### Computed ionisation energy, minimum direct gap and electron affinity for films that contain indium

Calculations with WC in GPAW have now been completed for 9 films that contain indium, and the table presents the resulting ionisation energy, minimum direct gap and electron affinity. Structural relaxation had been carried out in advance with PBEsol, and the resulting geometries were used as given.

| crystal | crystal structure | film | ionisation energy (eV) | minimum direct gap (eV) | electron affinity (eV) |
|---|---|---|---|---|---|
| InCu3O2(0001) | R-3m | 13.0 Å | 4.29 | 0.34 | 3.95 |
| InCuSe2(110) | I-42d | 8.2 Å | 4.88 | 0.69 | 4.19 |
| InTe(110) | C2/m | 8.3 Å | 5.01 | 0.83 | 4.61 |
| GaIn2As2P(010) | Cm | 6.2 Å | 5.01 | 0.87 | 4.59 |
| GaIn2P3(010) | Imm2 | 18.2 Å | 5.07 | 1.01 | 4.06 |
| AlIn2Sb3(100) | I-4m2 | 4.5 Å | 4.74 | 1.11 | 3.63 |
| GaInS2(100) | Pmn2_1 | 9.4 Å | 5.66 | 1.28 | 4.38 |
| Ga2InP3(010) | Imm2 | 17.7 Å | 5.26 | 1.36 | 4.47 |
| Al2GaIn2P5(010) | Cm | 4.0 Å | 5.63 | 2.14 | 3.65 |

Where the ionisation energy is higher, the minimum direct gap is usually larger too. The comparison of InTe(110) with AlIn2Sb3(100) runs against this tendency. Although the ionisation energy of InTe(110) is higher, at 5.01 eV compared with 4.74 eV, its minimum direct gap of 0.83 eV is smaller than the 1.11 eV of AlIn2Sb3(100). A distinction can be drawn between the 5 crystals that contain gallium, with a mean minimum direct gap of 1.33 eV, and the rest, with 0.74 eV. GaInS2(100) and Al2GaIn2P5(010) have nearly the same ionisation energy (5.66 eV and 5.63 eV) but clearly different values of minimum direct gap (1.28 eV and 2.14 eV).